Calculated volume per atom and density for crystals that contain aluminium

Calculated volume per atom and density for 9 crystals that contain aluminium are tabulated here. Method: MACE-MPA-0, program: MACE. The atomic mass column is taken from the formula and was not calculated.

| crystal | volume per atom (Å³) | density (g/cm³) | mean atomic mass (u) |
|---|---|---|---|
| HfAlWC (R3m) | 15.0 | 11.10 | 100 |
| TaAl3Ag2 (P4mm) | 16.5 | 7.99 | 80 |
| Al2Au (I4/mcm) | 17.7 | 7.83 | 84 |
| Al6CuPt2 (P-3m1) | 17.0 | 6.68 | 68 |
| AlCo (R-3m) | 12.2 | 5.85 | 43 |
| AlIn2AsN4 (I-4) | 14.5 | 5.56 | 48 |
| Al2In6Sb5As3 (C2) | 31.9 | 5.12 | 99 |
| Al3GaSb4 (P-4m2) | 29.9 | 4.43 | 80 |
| YAl2N3 (P3m1) | 13.1 | 3.90 | 31 |

Crystals with a larger volume per atom mostly have a higher mean atomic mass. Al3GaSb4 and HfAlWC run against this: Al3GaSb4 has the larger volume per atom (29.9 Å³ against 15.0 Å³), yet its mean atomic mass is lower, 80 u against 100 u. Of all entries, Al2In6Sb5As3 has the largest volume per atom at 31.9 Å³, while AlCo has the smallest at 12.2 Å³.